## Table of substitution energy, distance to the site's neighbours, change in volume per atom and maximum gap near the Fermi level for sulfur-doped crystals

This table covers 8 sulfur-doped crystals. For each, it gives the substitution energy, distance to the site's neighbours, change in volume per atom and maximum gap near the Fermi level. We calculated them with PBEsol in VASP 6.6.1.

```
crystal,crystal structure,defect,substitution energy (eV),mean distance to neighbours (Å),change in volume (%),max. gap near the Fermi level (eV)
KZn2BCl2O3,R32,"S-doped, cell of 36 atoms",3.143,2.209,0.25,3.22
Sr3V2O8,R-3m,"S-doped, cell of 52 atoms",3.153,2.139,2.68,2.99
AlBN2,Pm,"S-doped, cell of 32 atoms",1.664,1.956,6.94,1.38
SrTiO3,cubic perovskite,"S-doped, cell of 40 atoms",4.721,2.215,3.40,1.33
AlInP2,R3m,"S-doped, cell of 28 atoms",0.326,2.528,0.12,1.15
Ga2AsP,P-4m2,"S-doped, cell of 32 atoms",0.534,2.462,1.00,0.83
Sc2AlInN4,I4/mmm,"S-doped, cell of 32 atoms",1.806,2.409,3.70,0.49
Zn3P2,Ia-3,"S-doped, cell of 40 atoms",-0.322,2.537,0.57,0.33
```

In most cases, a larger distance to the site's neighbours comes with a smaller maximum gap near the Fermi level. S-doped KZn2BCl2O3 and S-doped AlBN2 break the pattern. The distance to the site's neighbours is 2.209 Å for S-doped KZn2BCl2O3 and 1.956 Å for S-doped AlBN2. The maximum gap near the Fermi level is 3.22 eV for S-doped KZn2BCl2O3 and 1.38 eV for S-doped AlBN2, so that of S-doped KZn2BCl2O3 is larger.

This is not the only exception. For S-doped AlInP2 and S-doped Sc2AlInN4, the distance to the site's neighbours is 2.528 Å and 2.409 Å, so S-doped AlInP2 has the larger distance to the site's neighbours. The maximum gap near the Fermi level is 1.15 eV for S-doped AlInP2 and 0.49 eV for S-doped Sc2AlInN4, so the maximum gap near the Fermi level of S-doped AlInP2 is larger. The smallest distance to the site's neighbours belongs to S-doped AlBN2 (1.956 Å). The largest belongs to S-doped Zn3P2 (2.537 Å). A mean distance to the site's neighbours of 2.509 Å holds for the 3 crystals that contain phosphorus. The other crystals have a mean distance to the site's neighbours of 2.186 Å.